## Calculated maximum shift of a host atom, defect formation energy and maximum atomic spin moment of point defects in crystals that contain silicon

This table contains maximum shift of a host atom, defect formation energy and maximum atomic spin moment of 6 point defects in crystals that contain silicon. The values come from LDA calculations run in the unnamed code.

```
crystal    crystal structure                                               defect  max. shift of a host atom (Å)  defect formation energy (eV)  max. spin moment of an atom (μB)
Si3SnC4                P-43m                         Sn vacancy, cell of 63 atoms                            0.1                         5.707                              0.24
CeIr2Si2              P4/nmm           Si vacancy (4-fold site), cell of 29 atoms                            0.2                         2.506                              0.00
Hf2SiSnO8              I-4m2           Hf vacancy (4-fold site), cell of 23 atoms                            0.3                        18.108                              0.46
Si5GeN8                  I-4  N vacancy (next to 1 Ge and 2 Si), cell of 27 atoms                            0.3                         4.678                              0.07
Li2SiO3               Cmc2_1                  Li-on-Si antisite, cell of 48 atoms                            0.5                        10.588                              0.88
SiO2                  P3_221                         Si vacancy, cell of 26 atoms                            0.6                         7.803                              0.75
```

Defect formation energy and maximum atomic spin moment tend to move together here. Crystals with a higher defect formation energy mostly show a larger maximum atomic spin moment. The tendency does not hold for the Hf vacancy in Hf2SiSnO8 compared with the Li-on-Si antisite in Li2SiO3. With defect formation energy values of 18.108 eV and 10.588 eV, their maximum atomic spin moments are 0.46 μB and 0.88 μB, so the maximum atomic spin moment of the Hf vacancy in Hf2SiSnO8 is smaller. Mean maximum atomic spin moment: 0.70 μB for the 3 crystals that contain oxygen, 0.10 μB for the remaining ones. All defects considered are neutral. Their energies are given for atoms exchanged with the pure elements.